# Films with (11-20) faces: calculated ionisation energy, electron affinity, mean nearest-neighbour distance and surface energy

The ionisation energy, electron affinity, mean nearest-neighbour distance and surface energy shown in the table for 13 films with (11-20) faces are not measured but computed, using PBEsol as implemented in GPAW.

```
crystal	crystal structure	film	ionisation energy (eV)	electron affinity (eV)	mean nearest-neighbour distance (Å)	surface energy (J/m²)
GaIn2Sb3(11-20)	P3m1	9.0 Å	4.610	3.953	2.724	0.449
Al3BiSbAs(11-20)	P3m1	8.6 Å	4.790	4.177	2.571	0.535
GeSn2Te2S(11-20)	P3m1	6.3 Å	4.520	4.183	2.663	0.402
GeTe(11-20)	R3m	12.5 Å	4.684	4.145	2.789	0.338
NaBiS2(11-20)	R-3m	4.0 Å	4.870	2.592	2.569	0.320
Zn3CdO4(11-20)	P3m1	6.6 Å	6.000	4.890	1.929	0.865
ZnCd2Te3(11-20)	P3m1	6.7 Å	5.257	3.680	2.677	0.294
MgZnTe2(11-20)	R3m	4.4 Å	5.685	3.070	2.599	0.288
LiAlS2(11-20)	R3m	11.3 Å	5.944	3.786	2.228	0.351
GeS(11-20)	R3m	22.6 Å	4.673	4.144	2.472	0.350
Si3C(11-20)	P3m1	8.4 Å	4.649	4.596	1.992	0.733
Ga2InSbAs2(11-20)	P3m1	6.3 Å	4.842	4.697	2.522	0.591
CrCdTeS(11-20)	P3m1	7.6 Å	4.653	4.444	2.493	0.353
```

Crystals with a higher surface energy tend to have a larger electron affinity as well, although this is a tendency rather than a strict rule. GaIn2Sb3(11-20) and GeTe(11-20) run against this tendency. GaIn2Sb3(11-20) has the higher surface energy (0.449 J/m² against 0.338 J/m²), while its electron affinity of 3.953 eV is smaller than the 4.145 eV of GeTe(11-20). Zn3CdO4(11-20) stands out with an electron affinity of 4.890 eV, the largest in the table, while the electron affinity of NaBiS2(11-20), at 2.592 eV, is the smallest.